Below are the maximum gap near the Fermi level and outward shift of the neighbours of 10 point defects in crystals that contain antimony. They were calculated with PBEsol. The program was VASP.

| crystal | crystal structure | defect | max. gap near the Fermi level (eV) | mean outward shift of neighbours (Å) |
|---|---|---|---|---|
| AlInSbP | P3m1 | Sb vacancy, cell of 35 atoms | 0.230 | -0.22 |
| GaAlSb2 | R3m | Ga vacancy, cell of 27 atoms | 0.301 | -0.33 |
| Sb4Te5Se | – | Sb vacancy (next to 1 Se and 5 Te), sheet, cell of 19 atoms | 0.444 | -0.05 |
| TaRuSb | half-Heusler | Ta-on-Sb antisite, cell of 24 atoms | 0.276 | -0.09 |
| Al2GaInSb4 | I-42m | In-on-Al antisite, cell of 32 atoms | 0.531 | 0.11 |
| InAlSb2 | P-4m2 | Sb vacancy, +1% biaxial strain in the (001) plane, cell of 31 atoms | 0.402 | -0.21 |
| Sb4Te3Se2S | – | Sb vacancy (next to 2 S, 3 Se and 1 Te), sheet, cell of 19 atoms | 0.819 | 0.12 |
| AlGaInSb3 | P3m1 | Ga vacancy, cell of 23 atoms | 0.228 | -0.28 |
| Ga3SbAsP | Imm2 | P-on-Sb antisite, cell of 30 atoms | 0.337 | -0.20 |
| BiSbTe3 | – | Bi-on-Te antisite (next to 2 Bi and 1 Sb), sheet, cell of 20 atoms | 0.636 | -0.09 |

The maximum gap near the Fermi level ranges from 0.228 eV for the Ga vacancy in AlGaInSb3 to 0.819 eV for the Sb vacancy in Sb4Te3Se2S. Crystals with a larger maximum gap near the Fermi level mostly have a larger outward shift of the neighbours as well. The Sb vacancy in InAlSb2 and the Ta-on-Sb antisite in TaRuSb form an exception. The Sb vacancy in InAlSb2 has the larger maximum gap near the Fermi level of the two, with 0.402 eV against 0.276 eV. Its outward shift of the neighbours, however, is smaller, with -0.21 Å against -0.09 Å. The mean maximum gap near the Fermi level is 0.633 eV for the 3 crystals that contain tellurium. It is 0.329 eV for all other crystals.